Calculated formation energy and band gap for crystals with the spinel structure that contain oxygen

Below are the formation energy and band gap of 8 crystals with the spinel structure that contain oxygen. The calculations used PBEsol as implemented in Quantum ESPRESSO 7.5. Mean atomic masses need no calculation of the kind above. They are read off the chemical formula.

```
crystal	formation energy (eV/atom)	band gap (eV)	mean atomic mass (u)
Cu2WO4	-1.198	0.7	53.56
Mg2GeO4	-2.417	3.2	26.46
Mg2SiO4	-2.855	4.9	20.10
GaFe2O4	-1.454	0.0	35.06
Mg2SnO4	-2.319	2.0	33.05
Pt2SiO4	-0.642	0.0	68.89
NiRh2O4	-0.684	0.0	46.93
Cu2SiO4	-1.384	0.0	31.31
```

In the series Mg2SiO4 4.9 eV, Mg2GeO4 3.2 eV, Mg2SnO4 2.0 eV, one element moves down its group and the band gap falls at each step. The formation energy and the band gap tend to move in opposite directions: a higher formation energy usually comes with a smaller band gap. Cu2WO4 and GaFe2O4 go against this tendency. Cu2WO4 has the higher formation energy (-1.198 eV/atom against -1.454 eV/atom), yet its band gap is larger: 0.7 eV against 0.0 eV. For the 3 entries that contain magnesium, the mean band gap comes to 3.4 eV. The other entries average 0.1 eV.